**Computed change in volume per atom and distance to the site's neighbours of point defects in crystals that contain molybdenum**

Calculations with EAM in LAMMPS supply the change in volume per atom and distance to the site's neighbours of 12 point defects in crystals that contain molybdenum, and the table collects the results.

```json
[
  {"crystal": "WMo", "crystal structure": "CsCl type", "defect": "25% Pb", "change in volume (%)": 9.85, "mean distance to neighbours (Å)": 2.83},
  {"crystal": "TaMo5", "crystal structure": "Cmmm", "defect": "10% Pb", "change in volume (%)": 7.72, "mean distance to neighbours (Å)": 2.86},
  {"crystal": "W3Mo", "crystal structure": "Cmmm", "defect": "16.7% Zr", "change in volume (%)": 3.53, "mean distance to neighbours (Å)": 2.83},
  {"crystal": "W7Mo", "crystal structure": "Pm-3", "defect": "12.5% Pb", "change in volume (%)": 1.03, "mean distance to neighbours (Å)": 2.94},
  {"crystal": "TiTaMo6", "crystal structure": "P4/mmm", "defect": "Mg-doped, cell of 32 atoms", "change in volume (%)": 0.76, "mean distance to neighbours (Å)": 2.80},
  {"crystal": "WMo3", "crystal structure": "Cmmm", "defect": "8.33% Ta", "change in volume (%)": 0.73, "mean distance to neighbours (Å)": 2.74},
  {"crystal": "TiMo", "crystal structure": "CsCl type", "defect": "Zr-doped, cell of 32 atoms", "change in volume (%)": 0.65, "mean distance to neighbours (Å)": 2.80},
  {"crystal": "Ta2W2Mo", "crystal structure": "R3m", "defect": "Ag-doped, cell of 35 atoms", "change in volume (%)": 0.56, "mean distance to neighbours (Å)": 2.81},
  {"crystal": "TaWMo2", "crystal structure": "P2/m", "defect": "12.5% Ti", "change in volume (%)": 0.23, "mean distance to neighbours (Å)": 2.77},
  {"crystal": "AlPtMo6", "crystal structure": "Pm-3", "defect": "Cu-doped, cell of 32 atoms", "change in volume (%)": -0.39, "mean distance to neighbours (Å)": 2.81},
  {"crystal": "TaW5Mo2", "crystal structure": "Pm", "defect": "Fe-doped, cell of 32 atoms", "change in volume (%)": -0.67, "mean distance to neighbours (Å)": 2.70},
  {"crystal": "ZrMo2", "crystal structure": "cubic Laves", "defect": "Ni-doped, cell of 24 atoms", "change in volume (%)": -1.05, "mean distance to neighbours (Å)": 2.60}
]
```

WMo with 25% Pb stands out with a change in volume per atom of 9.85 %, the largest in the table, while the change in volume per atom of Ni-doped ZrMo2, at -1.05 %, is the smallest. If we order the crystals by change in volume per atom, we see that those with a larger change in volume per atom mostly also have a larger distance to the site's neighbours, though not in every case. Compare WMo3 with 8.33% Ta with Cu-doped AlPtMo6: WMo3 with 8.33% Ta has the larger change in volume per atom, 0.73 % against -0.39 %, while its distance to the site's neighbours of 2.74 Å is smaller than the 2.81 Å of Cu-doped AlPtMo6.